For 10 crystals of three elements, the elastic constant C44, Poisson's ratio, elastic constant C11 and Debye temperature were calculated with PET-OMat-S. The calculations were performed with UPET, and the results are collected in the table.

```
crystal     structure  C44 (GPa)  Poisson's ratio  C11 (GPa)  elastic Debye temperature (K)
InBN2           P-4m2     111.11           0.2751        351                          626.7
Co2AsP          P-6m2      94.02           0.3377        247                          429.0
Al3RhN          Pm-3m      64.65           0.3801        215                          428.5
GaIn2N3          P3m1      53.46           0.2900        226                          425.7
FeNiSi4        P4/mmm      54.30           0.3647        209                          424.2
TiMoSi2          R-3m      86.37           0.3770        182                          344.1
CaLaIn2        I4/mmm      24.28           0.2721         71                          210.0
GaInPt   half-Heusler      21.23           0.3840        114                          177.7
CrCdSe2           R3m       5.59           0.4314         65                          133.3
NiCuPt   half-Heusler       2.90           0.4876        156                           77.9
```

In general, a higher Debye temperature is accompanied by a higher elastic constant C44. Counter to this tendency, the elastic constant C44 of GaIn2N3 (53.46 GPa) is lower than that of TiMoSi2 (86.37 GPa), even though the Debye temperature of GaIn2N3 is higher (425.7 K vs 344.1 K). Among the crystals in the table, 3 contain nitrogen. Their mean elastic constant C44 is 76.41 GPa, while that of the others is 41.24 GPa.